### Films with (10-10) faces that contain nickel: mean nearest-neighbour distance and surface energy

The table holds calculated mean nearest-neighbour distance and surface energy. It covers 8 films with (10-10) faces that contain nickel. The method is PET-OMat-S, and the program is UPET 0.3.1.

| crystal | crystal structure | film | mean nearest-neighbour distance (Å) | surface energy (J/m²) |
|---|---|---|---|---|
| NiCu(10-10) | R-3m | 6.4 Å | 2.437 | 2.08 |
| FeNi(10-10) | R-3m | 5.7 Å | 2.444 | 2.33 |
| NiPdBi2(10-10) | P-3m1 | 14.7 Å | 2.701 | 0.66 |
| InNi(10-10) | P6/mmm | 12.0 Å | 2.595 | 1.03 |
| TiGaNi(10-10) | P-62m | 11.6 Å | 2.481 | 2.11 |
| NiSb(10-10) | NiAs type | 10.3 Å | 2.545 | 0.89 |
| Ni3C(10-10) | R-3c | 5.2 Å | 1.817 | 2.17 |
| Al3Ni2(10-10) | P-3m1 | 10.5 Å | 2.407 | 2.18 |

The surface energy ranges from 0.66 J/m² for NiPdBi2(10-10) to 2.33 J/m² for FeNi(10-10). The surface energies mostly run against the mean nearest-neighbour distances. A crystal with a larger mean nearest-neighbour distance usually has a lower surface energy. FeNi(10-10) and Ni3C(10-10) are one exception to this. The mean nearest-neighbour distance of FeNi(10-10) is larger (2.444 Å against 1.817 Å). Its surface energy is higher (2.33 J/m² against 2.17 J/m²).